# Computed maximum shift of a host atom and density of states near the Fermi level of point defects in crystals that contain aluminium

Calculated values of maximum shift of a host atom and density of states near the Fermi level follow for 8 point defects in crystals that contain aluminium. Method: PBEsol. Program: unnamed code.

```
crystal     crystal structure                                              defect  max. shift of a host atom (Å)  DOS within 0.4 eV of the Fermi level (states/eV per atom)
Al2Cu                    Cmcm                        Cu vacancy, cell of 35 atoms                          0.056                                                      0.340
Al2NiRu               Heusler                 Al-on-Ru antisite, cell of 32 atoms                          0.070                                                      0.404
ZrAl3                  I4/mmm          Al vacancy (site 1 of 3), cell of 39 atoms                          0.081                                                      0.325
Nb3AlC2              P6_3/mmc          Nb vacancy (3-fold site), cell of 47 atoms                          0.090                                                      0.305
Hf6Al2CN                 C2/m  Hf vacancy (next to 1 C and 1 N), cell of 29 atoms                          0.106                                                      0.603
LiAlSi                 P4/nmm                 Li-on-Al antisite, cell of 24 atoms                          0.118                                                      0.206
AlAs                NiAs type                   Al interstitial, cell of 73 atoms                          0.341                                                      0.168
Al5GaAs3N3               P3m1                    N interstitial, cell of 49 atoms                          0.426                                                      0.143
```

The density of states near the Fermi level ranges from 0.143 states/eV per atom for the N interstitial in Al5GaAs3N3 to 0.603 states/eV per atom for the Hf vacancy in Hf6Al2CN. The trend is negative. Crystals whose density of states near the Fermi level is higher usually show a smaller maximum shift of a host atom. The trend fails for the Hf vacancy in Hf6Al2CN and the Cu vacancy in Al2Cu. Of the two, the Hf vacancy in Hf6Al2CN has the higher density of states near the Fermi level, at 0.603 states/eV per atom against 0.340 states/eV per atom. Yet its maximum shift of a host atom of 0.106 Å is larger than the 0.056 Å of the Cu vacancy in Al2Cu.